# Results for crystals that contain scandium: volume per atom, band gap and formation energy

Below are volume per atom, band gap and formation energy for 9 crystals that contain scandium. All numbers come from our own r2SCAN calculations in the unnamed code.

| crystal | volume per atom (Å³) | band gap (eV) | formation energy (eV/atom) |
|---|---|---|---|
| Ba2ScTiO6 (Fm-3m) | 13.6 | 0.0 | −3.26 |
| Ba2ScRuO6 (Fm-3m) | 13.5 | 0.7 | −2.77 |
| ScAl3C3 (P6_3/mmc) | 11.6 | 0.3 | −0.55 |
| ScPd2Sn (Heusler) | 17.5 | 0.0 | −0.90 |
| ScTl3C3 (P6_3/mmc) | 17.1 | 0.0 | 0.97 |
| Sc3O (P6_322) | 17.9 | 0.0 | −1.58 |
| La2ScGaO6 (C2/m) | 12.5 | 4.6 | −3.40 |
| LuScB2O6 (R-3) | 10.6 | 5.0 | −3.31 |
| Y2ScAlO6 (C2/m) | 11.3 | 4.8 | −3.69 |

- Among these crystals, Sc3O shows the largest volume per atom (17.9 Å³), while LuScB2O6 shows the smallest (10.6 Å³).
- The band gap and the volume per atom tend to move in opposite directions: a larger band gap usually comes with a smaller volume per atom.
- Not every pair follows the pattern. For Ba2ScRuO6 and ScAl3C3, the band gaps are 0.7 eV and 0.3 eV, so Ba2ScRuO6 has the larger band gap, yet the volumes per atom are 13.5 Å³ and 11.6 Å³, and the volume per atom of Ba2ScRuO6 is the larger one.